The table lists the minimum direct gap, electron affinity and ionisation energy of 15 films that contain scandium, calculated with HSE06 in VASP. The geometries come from a prior relaxation with PBE.

```
crystal             crystal structure                     film  minimum direct gap (eV)  electron affinity (eV)  ionisation energy (eV)
KScBr4(010)                      Cmmm                   21.2 Å                    3.759                   3.830                   7.587
Sc2Se3(010)                      Pnma                    3.8 Å                    3.197                   3.691                   6.839
ScTlS2(11-20)                P6_3/mmc                    9.5 Å                    2.345                   2.383                   4.633
ScCuS2(11-20)                    P3m1                    5.6 Å                    2.184                   3.602                   5.645
Sc2GaN3(10-10)                  P-3m1                   10.9 Å                    2.133                   2.939                   4.901
NaScTeS(11-20)                    R3m                    6.0 Å                    1.909                   3.190                   5.100
YScInN3(110)                     I4mm                    9.5 Å                    1.622                   2.670                   4.292
Y2ScAlN4(11-20)                   R3m                    8.2 Å                    1.595                   2.005                   3.567
Sc3In2N5(001)                       –  11 Å, In at the surface                    1.437                   3.199                   4.402
LaYSc2In2N6(110)                    –  10 Å, La at the surface                    1.313                   2.151                   3.432
Sc2GeTe3Se(100)                  Imm2                   14.5 Å                    1.271                   3.865                   5.042
Sc2GeTe4(100)                   I-4m2                    8.9 Å                    1.172                   3.895                   5.067
YScN2(110)                     P4/mmm                   11.8 Å                    1.071                   2.702                   3.773
ScN(001)                    rock salt                   13.6 Å                    0.980                   3.079                   4.059
Sc4Al3Ga2N9(10-10)                  –   8 Å, Ga at the surface                    0.972                   4.882                   5.792
```

Crystals with larger electron affinities mostly have higher ionisation energies as well. Sc2GeTe3Se(100) and ScCuS2(11-20) go against this. Sc2GeTe3Se(100) has the larger electron affinity (3.865 eV against 3.602 eV), yet its ionisation energy, 5.042 eV, is lower than that of ScCuS2(11-20), 5.645 eV.

A further case is Sc2GeTe4(100) against Sc2Se3(010). Although Sc2GeTe4(100) has the larger electron affinity (3.895 eV versus 3.691 eV), its ionisation energy is lower, at 5.067 eV compared with 6.839 eV for Sc2Se3(010). KScBr4(010) and Sc2GeTe3Se(100) nearly match in electron affinity (3.830 eV and 3.865 eV), whereas their ionisation energies stand clearly apart at 7.587 eV and 5.042 eV. A mean electron affinity of 2.382 eV holds for the 4 crystals that contain yttrium. The rest average 3.505 eV.